### Notes on elastic constant C44 and density in crystals that contain cobalt

The table lists elastic constant C44 and density for 15 crystals that contain cobalt, all calculated with SevenNet-0 in SevenNet 0.13.0.

```
crystal        structure  C44 (GPa)  density (g/cm³)
AlCoAg              P3m1      20.77             7.59
Y2Al8Co           P4/mmm      31.36             3.79
Fe3Co2Pd           P-3m1      31.85             8.93
TiTaNb2Co8          P3m1      34.27             9.69
TiCrCo2Sb2           R3m      37.24             7.49
AlCoNi      half-Heusler      37.42             5.85
CoNiAsP            P-3m1      37.67             7.08
Fe2Co3Ni3           R-3m      39.45             8.87
ZrCoO3               R3c      56.48             5.48
HfVCoSi2           I-4m2      56.75             7.95
Al2Co5              R-3m      62.96             7.24
MgFeCo2          Heusler      69.60             6.61
Fe5CoCuPt         P4/mmm      71.76            10.03
Co3Rh3WMo          P-4m2      77.66            12.01
Al3CoNiRu           P4mm      80.74             6.65
```

Co3Rh3WMo has the highest density, at 12.01 g/cm³. Y2Al8Co has the lowest, at 3.79 g/cm³. Between the density and the elastic constant C44 there is no clear connection in this set. Split by whether they contain aluminium: 5 crystals do, with a mean density of 6.22 g/cm³, and the rest average 8.41 g/cm³.

Calculations of this kind say nothing about whether each crystal can actually be made, and some of them are known only on paper.